Below are 16 lead vacancies. Their defect formation energy and outward shift of the neighbours were calculated using r2SCAN as implemented in the unnamed plane-wave code.

| crystal | crystal structure | defect | defect formation energy (eV) | mean outward shift of neighbours (Å) |
|---|---|---|---|---|
| GePb3C2 | P3m1 | Pb vacancy (next to 1 C), cell of 23 atoms | −0.06 | −0.10 |
| Ba3HfPb2O9 | P4/mmm | Pb vacancy, cell of 29 atoms | 9.05 | 0.08 |
| GePb2 | I-4m2 | Pb vacancy (next to 4 Ge), cell of 29 atoms | 1.61 | −0.90 |
| SnPb6Se6S | R3m | Pb vacancy (site 3 of 6), cell of 41 atoms | 2.01 | 0.08 |
| Ca3La3Pb2 | R-3m | Pb vacancy (site 2 of 2), cell of 31 atoms | 3.58 | 0.08 |
| SiGe2Pb | Pmn2_1 | Pb vacancy, cell of 31 atoms | 1.86 | −0.36 |
| Pb4TeS3 | Amm2 | Pb vacancy (site 1 of 3), cell of 31 atoms | 2.42 | 0.03 |
| Pb7TeSe5S | R3m | Pb vacancy (site 5 of 7), cell of 41 atoms | 2.40 | 0.09 |
| Si2Pb3C | I-4m2 | Pb vacancy (next to 4 Si), cell of 29 atoms | 0.20 | −1.13 |
| Pb7TeSeS5 | R3m | Pb vacancy (site 4 of 7), cell of 41 atoms | 2.42 | 0.11 |
| PbTiO3 | P2_1/m | Pb vacancy, cell of 29 atoms | 4.58 | 0.19 |
| Si3Ge6SnPb2 | P31m | Pb vacancy, cell of 35 atoms | 1.17 | −0.60 |
| Mg3Pb4Se4S3 | R3m | Pb vacancy (site 1 of 4), cell of 41 atoms | 1.91 | 0.07 |
| CaRuPb2O6 | R-3 | Pb vacancy, cell of 29 atoms | 3.75 | 0.16 |
| SnPb3Se4 | Pm-3m | Pb vacancy, cell of 31 atoms | 2.30 | 0.01 |
| CrPb2O5 | C2/m | Pb vacancy (3-fold site), cell of 31 atoms | 4.25 | 0.42 |

At the top end, the Pb vacancy in Ba3HfPb2O9 reaches a defect formation energy of 9.05 eV, and at the bottom end the Pb vacancy in GePb3C2 has −0.06 eV. Crystals with a larger outward shift of the neighbours tend to have a higher defect formation energy as well.

Compare the Pb vacancy in GePb3C2 and the Pb vacancy in GePb2: −0.10 Å against −0.90 Å for the outward shift of the neighbours, but −0.06 eV against 1.61 eV for the defect formation energy, so the defect formation energy of the Pb vacancy in GePb3C2 is lower despite its larger outward shift of the neighbours. Averaged over the 4 crystals that contain oxygen, the defect formation energy is 5.41 eV. For the others it is 1.82 eV.

The defects are neutral, and their energies are for atoms exchanged with the pure elements.